**Computed minimum direct gaps for crystals that contain tin**

Below are minimum direct gaps of 18 crystals that contain tin. The values come from r2SCAN calculations run in VASP 6.6.1. These calculations start from structures relaxed with PBEsol. The mass column is derived from the formula alone.

<table>
<tr><th>crystal</th><th>minimum direct gap (eV)</th><th>mean atomic mass (u)</th></tr>
<tr><td>SiGe2SnO8 (P2/m)</td><td>2.472</td><td>35.0</td></tr>
<tr><td>SnSiO4 (I4_1md)</td><td>3.170</td><td>35.1</td></tr>
<tr><td>Ge3SnO8 (C2/m)</td><td>1.937</td><td>38.7</td></tr>
<tr><td>GeSnO4 (F-43m)</td><td>2.727</td><td>42.6</td></tr>
<tr><td>GeSnO4 (Pmn2_1)</td><td>1.669</td><td>42.6</td></tr>
<tr><td>Zr2SnO6 (C2)</td><td>4.372</td><td>44.1</td></tr>
<tr><td>CoSnO3 (R-3)</td><td>0.901</td><td>45.1</td></tr>
<tr><td>TiSnS4 (Imma)</td><td>0.178</td><td>49.1</td></tr>
<tr><td>GeSnCO (R3m)</td><td>1.879</td><td>54.8</td></tr>
<tr><td>HfSn2O6 (P-3m1)</td><td>2.859</td><td>56.9</td></tr>
<tr><td>KLaHfSnO6 (F-43m)</td><td>3.588</td><td>57.1</td></tr>
<tr><td>SrSn2PbO6 (P4/mmm)</td><td>3.067</td><td>62.8</td></tr>
<tr><td>HfSn3O6 (P4/mmm)</td><td>2.194</td><td>63.1</td></tr>
<tr><td>Cs2GeSnCl6 (P4/m)</td><td>0.719</td><td>67.0</td></tr>
<tr><td>ZrSnPb2O6 (Amm2)</td><td>2.759</td><td>72.0</td></tr>
<tr><td>SnSeS (I4_1md)</td><td>0.955</td><td>76.6</td></tr>
<tr><td>HfSnPb2O6 (P4mm)</td><td>3.116</td><td>80.8</td></tr>
<tr><td>HfSnSe2S2 (Cm)</td><td>0.218</td><td>86.5</td></tr>
</table>

Zr2SnO6 has the largest minimum direct gap, 4.372 eV. TiSnS4 has the smallest, 0.178 eV. Within these crystals, minimum direct gap says little about mean atomic mass. Mean minimum direct gap: 2.622 eV for the 14 crystals that contain oxygen, 0.517 eV for the rest. GeSnO4 (F-43m) and ZrSnPb2O6 have nearly the same minimum direct gap (2.727 eV, 2.759 eV) but clearly different mean atomic mass (42.6 u, 72.0 u).